# Crystals of space group I4/mmm that contain oxygen: elastic constant C44, effective electron mass and Young's modulus

PBEsol calculations in VASP give the elastic constant C44, effective electron mass and Young's modulus of the 9 crystals of space group I4/mmm that contain oxygen listed here.

```
crystal      C44 (GPa)  electron mass (mₑ)  Young's modulus (GPa)
Sc2SeO2           9.06                 3.0                  99.33
Zr2HfO6          69.41                 0.8                 299.52
La2ZnO4          51.97                 0.6                 162.39
KCuO              8.44                 0.5                  38.57
Sr2Mg3As2O2      42.83                 0.3                 117.56
Ca4P2O           40.85                 0.3                 113.47
Ca4As2O          38.54                 0.3                 106.25
Ca4Sb2O          28.09                 0.2                  86.12
Ca4Bi2O          24.15                 0.2                  77.79
```

The elastic constant C44 ranges from 8.44 GPa for KCuO to 69.41 GPa for Zr2HfO6. As a rule, where the elastic constant C44 is higher, the Young's modulus is higher too. Compare Ca4Sb2O with Sc2SeO2: elastic constant C44 28.09 GPa against 9.06 GPa, Young's modulus 86.12 GPa against 99.33 GPa. The elastic constant C44 of Ca4Sb2O is higher, and still its Young's modulus is lower.